Calculated band gaps for a set of crystals that contain strontium

The following table summarizes calculated band gaps for 8 crystals that contain strontium. The calculations employed revPBE+D3(BJ) as implemented in CP2K 2026.2. Structural relaxation preceded the present calculations and was carried out with PBEsol. The mean atomic mass is not a computed quantity but follows directly from the chemical formula.

| crystal | structure | mean atomic mass (u) | band gap (eV) |
|---|---|---|---|
| SrPCl | I4mm | 51.35 | 0.00 |
| SrGa2As2 | P2_1/c | 75.38 | 1.05 |
| SrPI | I4mm | 81.83 | 0.00 |
| BaSr | Cmmm | 112.48 | 0.00 |
| Sr3MgHF7 | Amm2 | 35.10 | 4.59 |
| BaSr3HF7 | Amm2 | 44.52 | 5.10 |
| Ba3SrSi4N8 | Cm | 45.25 | 3.03 |
| SrPBr | I4mm | 66.17 | 0.00 |

- Averaged over the 3 crystals that contain phosphorus, the band gap is 0.00 eV. The other crystals average 2.75 eV.
- The data indicate an inverse tendency: where the band gap is larger, the mean atomic mass is mostly lower.
- One departure from the trend concerns SrGa2As2 and SrPCl: the band gap of SrGa2As2 is larger (1.05 eV versus 0.00 eV), yet its mean atomic mass (75.38 u) is higher than that of SrPCl (51.35 u).